We calculated the Debye temperature, refractive index, estimated Vickers hardness and longitudinal speed of sound of 14 crystals of space group Cm with PBEsol, using VASP. The results are listed below.

<table>
<tr><th>crystal</th><th>elastic Debye temperature (K)</th><th>long-wavelength refractive index</th><th>estimated Vickers hardness (GPa)</th><th>longitudinal speed of sound (km/s)</th></tr>
<tr><td>AlBN2</td><td>1151.9</td><td>2.188</td><td>25.0</td><td>11.98</td></tr>
<tr><td>Al4GaAsP4</td><td>469.0</td><td>3.005</td><td>6.9</td><td>6.93</td></tr>
<tr><td>Al2GaIn2P5</td><td>386.1</td><td>3.135</td><td>6.2</td><td>5.89</td></tr>
<tr><td>Al2GaB3N6</td><td>969.9</td><td>2.252</td><td>21.3</td><td>10.47</td></tr>
<tr><td>InAlN2</td><td>536.6</td><td>2.468</td><td>11.9</td><td>6.99</td></tr>
<tr><td>AlGa2AsP2</td><td>413.0</td><td>3.239</td><td>7.2</td><td>5.99</td></tr>
<tr><td>Al6As5P</td><td>399.3</td><td>3.054</td><td>6.1</td><td>6.07</td></tr>
<tr><td>AlGa2B3N6</td><td>888.6</td><td>2.294</td><td>20.9</td><td>9.65</td></tr>
<tr><td>Al2AsP</td><td>442.9</td><td>2.990</td><td>6.4</td><td>6.66</td></tr>
<tr><td>Al2InAsP2</td><td>378.4</td><td>3.099</td><td>5.9</td><td>5.85</td></tr>
<tr><td>Al2PN</td><td>655.1</td><td>2.772</td><td>9.9</td><td>8.78</td></tr>
<tr><td>AlGaInP3</td><td>393.7</td><td>3.154</td><td>6.4</td><td>5.93</td></tr>
<tr><td>GaAl3N4</td><td>807.4</td><td>2.200</td><td>17.5</td><td>9.39</td></tr>
<tr><td>Al4As3P</td><td>402.1</td><td>3.041</td><td>6.0</td><td>6.15</td></tr>
</table>

There is a tendency for the longitudinal speed of sound to be lower when the refractive index is higher. The tendency does not hold for AlGa2AsP2 and Al2InAsP2. Although AlGa2AsP2 has a higher refractive index (3.239 against 3.099), its longitudinal speed of sound of 5.99 km/s is higher than the 5.85 km/s of Al2InAsP2. The refractive index is highest for AlGa2AsP2, at 3.239, and lowest for AlBN2, at 2.188.